Calculated lattice parameter a and density of crystals of the CsCl type

This section turns to 8 crystals of the CsCl type, whose lattice parameter a and density were computed with PBE as implemented in VASP and are listed in the table that follows.

```
crystal  a (Å)  density (g/cm³)
SnH       3.13             6.47
MgW       3.24            10.13
WSb       3.33            13.74
OsTe      3.33            14.22
SiBr      3.52             4.10
BaH       3.61             4.87
SrCl      3.89             3.48
KAg       4.12             3.47
```

In most cases, a crystal whose lattice parameter a is larger than that of another has the lower density of the two, though some pairs depart from this pattern. The comparison between OsTe and SnH does not fit this picture. The lattice parameter a of OsTe is 3.33 Å, larger than the 3.13 Å of SnH, but the density of OsTe is higher, at 14.22 g/cm³ compared with 6.47 g/cm³.